The values in the table are not measured but calculated: Young's modulus, elastic constant C11 and mean nearest-neighbour distance for 17 crystals that contain cadmium, obtained with PET-OMat-S in UPET. These results do not settle whether each crystal can be made, and a few of them exist only on paper.

```
crystal            Young's modulus (GPa)  C11 (GPa)  mean nearest-neighbour distance (Å)
K4CdAsP (R3m)                      19.09       26.8                                 2.98
Cd3Sb2 (Pn-3m)                      7.19       42.0                                 2.97
ZnCd2Te3 (I-4m2)                   40.64       60.7                                 2.78
BeCdHgSe3 (P3m1)                   43.92       65.0                                 2.46
Cd4Hg2Se5S (P3m1)                  40.85       66.0                                 2.66
ZnCdHg2S4 (P3m1)                   51.18       76.7                                 2.50
In2CdS4 (spinel)                   58.38       78.0                                 2.60
CdSnSbN (P3m1)                     41.94       80.8                                 2.34
CdCuS2 (R3m)                       40.49       82.6                                 2.36
Mg2Zn2CdS5 (R3m)                   60.05       89.3                                 2.41
In4CdP4Se (R3m)                    70.39       97.7                                 2.58
ScCdSi (P-6m2)                     64.59       98.8                                 2.75
Cd3CoAgPd3 (P4mm)                  81.76      122.3                                 2.78
MnCrCd2Pt2 (R3m)                   47.52      128.8                                 2.73
CdO (rock salt)                   114.44      175.2                                 2.39
CdCoO2 (P4/mmm)                   134.71      213.1                                 2.29
CdFe2Co4Si (R-3m)                 193.15      306.7                                 2.39
```

The Young's modulus ranges from 7.19 GPa for Cd3Sb2 up to 193.15 GPa for CdFe2Co4Si. If we order the crystals by Young's modulus, the elastic constant C11 mostly increases along the list as well. A case that runs against it is BeCdHgSe3, whose Young's modulus of 43.92 GPa exceeds the 40.49 GPa of CdCuS2, while its elastic constant C11 of 65.0 GPa is lower than the value for CdCuS2, 82.6 GPa.